Table of density, band gap, basal-plane lattice thermal conductivity at 300 K and mean nearest-neighbour distance for crystals that contain beryllium

Below are 8 crystals that contain beryllium. Their density, band gap, basal-plane lattice thermal conductivity at 300 K and mean nearest-neighbour distance come from calculations with r2SCAN in VASP.

```
crystal   structure  density (g/cm³)  band gap (eV)  basal-plane lattice thermal conductivity at 300 K (W/(m K))  mean nearest-neighbour distance (Å)
NaBeBi     P6_3/mmc            5.413           1.09                                                         7.71                                 2.78
ZnBeHgS3       P3m1            5.215           1.32                                                         3.13                                 2.24
BeCdSe2       P-4m2            5.150           2.03                                                        11.89                                 2.37
Be4Te3Se      P-4m2            4.854           2.30                                                        44.93                                 2.39
MgBeSe2       P-4m2            3.701           3.31                                                        27.02                                 2.35
Zn2BeS3         R3m            3.659           3.44                                                        19.20                                 2.22
Be2SeS        I-42d            3.391           3.28                                                        54.48                                 2.15
BeO        wurtzite            3.019           8.52                                                       348.32                                 1.64
```

In most cases, a higher density goes with a smaller band gap. There may be exceptions. The trend does not hold for MgBeSe2 and Be2SeS. MgBeSe2 has a density of 3.701 g/cm³ and Be2SeS one of 3.391 g/cm³. Still, the band gap of MgBeSe2 is larger: 3.31 eV against 3.28 eV.